## Calculated change in volume per atom and distance to the site's neighbours of point defects in crystals that contain gallium

This table collects MS2 results for the change in volume per atom and distance to the site's neighbours of 16 point defects in crystals that contain gallium. I performed the calculations with GPAW 26.7.0.

| crystal | crystal structure | defect | change in volume (%) | mean distance to neighbours (Å) |
|---|---|---|---|---|
| Hf5Ga3 | P6_3/mcm | 10% Nb | -1.4 | 3.1894 |
| GaSb | zinc blende | 25% Sn | 7.5 | 2.8447 |
| Zr2Ga | I4/mcm | Zn-doped, cell of 24 atoms | -0.2 | 2.8326 |
| Ga2InCuO4 | P-6m2 | 25% As | 18.9 | 2.7548 |
| Ga3Sb2As | Imm2 | Ge-doped, cell of 30 atoms | 0.7 | 2.6212 |
| GaIn2P3 | I-4m2 | S-doped, cell of 30 atoms | 0.9 | 2.6146 |
| Al2GaAs3 | Immm | 25% Si | -0.8 | 2.5542 |
| Al3GaP2N2 | Pm | Sb-doped, cell of 32 atoms | 2.2 | 2.5225 |
| GaInP2 | Cm | 16.7% Hf | 0.3 | 2.5075 |
| AlGa5Sb3P3 | P3m1 | 20% Ge | 0.9 | 2.4955 |
| Ga3InAs4 | P-43m | 25% Si | -0.7 | 2.4675 |
| Ga3AsP2 | P3m1 | Si-doped, cell of 24 atoms | 0.7 | 2.4005 |
| Al3Ga3InP7 | Cm | 16.7% Ge | -0.1 | 2.3815 |
| Al2GaN3 | P3m1 | As-doped, cell of 24 atoms | 7.3 | 2.2340 |
| GaN | wurtzite | C-doped, cell of 36 atoms | 0.7 | 1.9856 |
| GaAlN2 | P-4m2 | 25% O | 2.4 | 1.9486 |

In these data, knowing the distance to the site's neighbours of a crystal says little about its change in volume per atom. Hf5Ga3 with 10% Nb shows the largest distance to the site's neighbours in the table, 3.1894 Å, while GaAlN2 with 25% O shows the smallest, 1.9486 Å.